# Calculated density of states near the Fermi level and formation energy of crystals of four elements

Here we collect the density of states near the Fermi level and formation energy of 11 crystals of four elements. The values come from calculations with LDA, run in VASP 6.6.1. Unlike the other columns, the mean atomic mass is not computed. It is fixed by the formula.

```
crystal              DOS within 0.2 eV of the Fermi level (states/eV per atom)  formation energy (eV/atom)  mean atomic mass (u)
Sr2TaBiO6 (P4/mmm)                                                         0.1                     -2.6539                  66.1
RuSnPb2O6 (P4/mmm)                                                         0.4                     -1.4708                  73.0
Mg2SnPBr3 (P4/mmm)                                                         0.1                     -1.0111                  62.6
Ti3Co3Si2Ge (P-62m)                                                        0.7                     -0.8183                  49.9
Hf2CoPtSi4 (Pm)                                                            0.4                     -0.5633                  90.4
WMoSi3Ge (P4mm)                                                            0.1                     -0.4082                  72.8
HfTiW2Si4 (Pmm2)                                                           0.4                     -0.3164                  88.3
MnCdTeSe (R-3m)                                                            0.5                     -0.1066                  93.5
TiRu2WN2 (P4mm)                                                            0.7                     -0.0702                  77.0
Cu3Ag2AuSn2 (Pm)                                                           0.3                      0.0039                 105.1
Ta2Nb2Bi3As (C2)                                                           0.3                      0.1534                 156.2
```

There is a trend between the formation energy and the mean atomic mass. Crystals with a higher formation energy mostly show a higher mean atomic mass. An exception is Ti3Co3Si2Ge. Its formation energy of -0.8183 eV/atom is higher than the -2.6539 eV/atom of Sr2TaBiO6. Its mean atomic mass of 49.9 u is lower than the 66.1 u of Sr2TaBiO6. This is not the only exception. For TiRu2WN2 and Hf2CoPtSi4, the formation energy is -0.0702 eV/atom and -0.5633 eV/atom, so TiRu2WN2 has the higher formation energy. The mean atomic mass is 77.0 u for TiRu2WN2 and 90.4 u for Hf2CoPtSi4, so the mean atomic mass of TiRu2WN2 is lower. The formation energy is highest for Ta2Nb2Bi3As, at 0.1534 eV/atom. It is lowest for Sr2TaBiO6, at -2.6539 eV/atom.